Scope: 7 scandium vacancies. Quantities: density of states near the Fermi level, maximum shift of a host atom and defect formation energy. Method: PBEsol, run in GPAW.

| crystal | crystal structure | defect | DOS within 0.4 eV of the Fermi level (states/eV per atom) | max. shift of a host atom (Å) | defect formation energy (eV) |
|---|---|---|---|---|---|
| ScHfSi | P6_3/mmc | Sc vacancy, cell of 35 atoms | 0.8 | 0.316 | 1.9 |
| ScHf2C3 | P-3m1 | Sc vacancy, cell of 23 atoms | 0.4 | 0.086 | 8.7 |
| YSc3B8 | P6/mmm | Sc vacancy, cell of 23 atoms | 0.3 | 0.041 | 5.6 |
| Sc3In | Cu3Au type | Sc vacancy, cell of 31 atoms | 1.4 | 0.117 | 1.4 |
| ScNbC2 | R-3m | Sc vacancy, +1% biaxial strain in the (0001) plane, cell of 27 atoms | 0.3 | 0.065 | 8.2 |
| ScNbSi4 | I4/mmm | Sc vacancy, cell of 23 atoms | 0.5 | 0.137 | 3.0 |
| ScAl2As3 | P-6m2 | Sc vacancy, cell of 23 atoms | 0.4 | 0.087 | 3.8 |

Most crystals with a higher defect formation energy show a lower density of states near the Fermi level. Compare the Sc vacancy in ScHf2C3 and the Sc vacancy in YSc3B8. The defect formation energy is 8.7 eV for the Sc vacancy in ScHf2C3 and 5.6 eV for the Sc vacancy in YSc3B8, and the density of states near the Fermi level is 0.4 states/eV per atom for the Sc vacancy in ScHf2C3 and 0.3 states/eV per atom for the Sc vacancy in YSc3B8. The crystal with the higher defect formation energy thus has the higher density of states near the Fermi level, against the tendency.